Listed below are 10 films that contain gallium together with their minimum direct gap and ionisation energy. These quantities were computed with r2SCAN, and the calculations were run in the unnamed plane-wave code.

| crystal | crystal structure | film | minimum direct gap (eV) | ionisation energy (eV) |
|---|---|---|---|---|
| GaAlN2(100) | P-4m2 | 7.9 Å | 2.6 | 5.69 |
| AgGaS2(110) | I-42d | 14.0 Å | 2.0 | 6.22 |
| AlGa2SbAs2(11-20) | P3m1 | 4.1 Å | 1.9 | 5.45 |
| AlGa3P2N2(010) | Cm | 8.8 Å | 1.9 | 5.55 |
| AlGa4P5(100) | Imm2 | 7.8 Å | 1.6 | 5.70 |
| Ga2InAsP2(010) | Imm2 | 12.0 Å | 1.4 | 5.27 |
| Sc2GaN3(100) | Cmc2_1 | 5.4 Å | 1.4 | 3.27 |
| Ga2InAs3(100) | I-4m2 | 8.3 Å | 1.3 | 5.10 |
| AlGaBAs3(11-20) | P3m1 | 7.7 Å | 1.2 | 5.33 |
| GaHgSbTe(11-20) | R3m | 11.1 Å | 0.9 | 4.96 |

In general, the ionisation energy tends to be higher where the minimum direct gap is larger. One deviation concerns Sc2GaN3(100) and AlGaBAs3(11-20). The minimum direct gap is larger for Sc2GaN3(100), at 1.4 eV against 1.2 eV, but the ionisation energy of Sc2GaN3(100), 3.27 eV, is lower than that of AlGaBAs3(11-20), 5.33 eV. Among the crystals in the table, GaAlN2(100) has the largest minimum direct gap, at 2.6 eV, and GaHgSbTe(11-20) has the smallest minimum direct gap, at 0.9 eV. A comparison of averages gives a mean minimum direct gap of 2.0 eV for the 3 crystals that contain nitrogen, against 1.5 eV for all other entries.